Table of change in volume per atom, density of states near the Fermi level and distance to the site's neighbours for point defects in crystals that contain germanium

The table below gives the change in volume per atom, density of states near the Fermi level and distance to the site's neighbours of 16 point defects in crystals that contain germanium. I calculated all values with PBEsol in the unnamed plane-wave code.

```
crystal	crystal structure	defect	change in volume (%)	DOS within 0.4 eV of the Fermi level (states/eV per atom)	mean distance to neighbours (Å)
NiPd2RuGe2	P-4m2	Fe-doped, cell of 24 atoms	-0.423	0.67	2.871
Ge3C	R3m	2.78% P	-0.396	0.19	1.875
Ge3Sn	C2/m	Ga-doped, cell of 32 atoms	-0.209	0.14	2.508
Ti2Si3Ge	C222	Ni-doped, cell of 24 atoms	0.042	0.53	2.797
GeSn2C	Pmn2_1	N-doped, cell of 32 atoms	0.166	0.15	2.262
PtGe	Pnma	As-doped, cell of 32 atoms	0.368	0.30	2.607
Si3GeSn4	R3m	Al-doped, +1% biaxial strain in the (0001) plane, cell of 32 atoms	0.573	0.17	2.527
Co2NiPdGe4	Pm	12.5% Cu	0.580	0.36	2.443
NiPtSiGe	Pmn2_1	Ag-doped, cell of 32 atoms	0.623	0.31	2.656
V3Ge	Pm-3n	8.33% Mo	1.123	1.19	2.754
NiPtGe	Pmmn	25% Cu	1.172	0.43	2.666
CaMgSi2Ge2	R3m	Sn-doped, cell of 24 atoms	2.088	0.24	2.614
Nb5Ge3B	P6_3/mcm	16.7% Sb	2.407	0.52	2.946
WSiGe	I4mm	20% In	4.096	0.27	2.763
Ni8Si7Ge	Cm	12.5% Ag	4.725	0.32	2.588
Si4Ge3Sn4C5	Pm	20% P	7.266	0.24	2.275
```

A higher density of states near the Fermi level usually goes together with a larger distance to the site's neighbours in this table. The tendency does not hold for Co2NiPdGe4 with 12.5% Cu and Sn-doped CaMgSi2Ge2. The density of states near the Fermi level is 0.36 states/eV per atom for Co2NiPdGe4 with 12.5% Cu and 0.24 states/eV per atom for Sn-doped CaMgSi2Ge2, so it is higher for Co2NiPdGe4 with 12.5% Cu, whereas the distance to the site's neighbours of Co2NiPdGe4 with 12.5% Cu (2.443 Å) is smaller than that of Sn-doped CaMgSi2Ge2 (2.614 Å). The density of states near the Fermi level is highest for V3Ge with 8.33% Mo and lowest for Ga-doped Ge3Sn, with values of 1.19 states/eV per atom and 0.14 states/eV per atom.